Table of effective electron mass, electron affinity and ionisation energy for single layers

We calculated effective electron mass, electron affinity and ionisation energy for 12 single layers. The method was r2SCAN. The program was VASP. The results are listed below. Geometries were taken from a PBE relaxation done beforehand.

```
crystal      electron mass (mₑ)  electron affinity (eV)  ionisation energy (eV)
SnO                        0.96                   2.290                   5.668
PbSe                       0.14                   3.057                   4.681
In2SeS                     0.23                   3.695                   5.834
Sb2Te3                     0.11                   4.169                   5.072
ScCl3                      4.52                   4.182                   8.593
Sb2S3                      0.22                   4.252                   5.652
Sb2Se3                     0.15                   4.414                   5.383
BiSbTe2Se                  0.11                   4.460                   5.371
Sn2BrN                     0.29                   4.756                   5.545
La2MnTe2Se2                0.62                   4.802                   6.349
ZrTiPtS6                   1.26                   5.268                   6.443
HfSnSeS3                   0.32                   6.239                   6.772
```

The effective electron masses mostly follow the ionisation energies. A crystal with a higher ionisation energy usually has a larger effective electron mass. HfSnSeS3 and SnO are one exception to this. The ionisation energy of HfSnSeS3 is higher (6.772 eV against 5.668 eV). Its effective electron mass is smaller (0.32 mₑ against 0.96 mₑ).